### Calculated longitudinal speed of sound and mean nearest-neighbour distance of crystals of the CsCl type

The following data cover 8 crystals of the CsCl type. Their longitudinal speed of sound and mean nearest-neighbour distance were calculated with PBE, using GPAW.

```
crystal  longitudinal speed of sound (km/s)  mean nearest-neighbour distance (Å)
LaMg                                    3.8                               3.4374
KCl                                     3.8                               3.3063
LuHg                                    2.9                               3.1699
ScCd                                    4.4                               3.0625
ScRu                                    5.4                               2.7788
WMo                                     5.6                               2.7452
FeRh                                    5.6                               2.6109
TiCo                                    6.3                               2.5847
```

There is a general tendency for a higher longitudinal speed of sound to be accompanied by a smaller mean nearest-neighbour distance. Compare LaMg with LuHg: the longitudinal speed of sound is 3.8 km/s for LaMg and 2.9 km/s for LuHg, so higher for LaMg, whereas the mean nearest-neighbour distance of LaMg, 3.4374 Å, is larger than that of LuHg, 3.1699 Å. The highest longitudinal speed of sound in the table belongs to TiCo, at 6.3 km/s, and the lowest to LuHg, at 2.9 km/s.